**Volume per atom, effective hole mass and density: crystals of space group C2/m**

This table holds calculated volume per atom, effective hole mass and density for 10 crystals of space group C2/m. The method is PBE, and the program is VASP.

| crystal | volume per atom (Å³) | hole mass (mₑ) | density (g/cm³) |
|---|---|---|---|
| Y2ScInN4 | 13.509 | 0.647 | 6.05 |
| Y6AlN7 | 14.007 | 0.394 | 5.58 |
| YScBN3 | 11.052 | 1.216 | 4.67 |
| MgV2O6 | 13.743 | 3.182 | 2.98 |
| MoPb2O5 | 18.586 | 2.425 | 6.59 |
| CsRbLu2Se4 | 30.923 | 0.406 | 5.93 |
| Y6GaInN8 | 13.905 | 0.652 | 6.20 |
| Si2Ge | 21.411 | 0.188 | 3.33 |
| AlBiO3 | 13.001 | 0.828 | 7.25 |
| Ge3SnO8 | 10.434 | 1.425 | 6.16 |

The density and the effective hole mass vary here without any clear connection. The density ranges from 2.98 g/cm³ for MgV2O6 up to 7.25 g/cm³ for AlBiO3.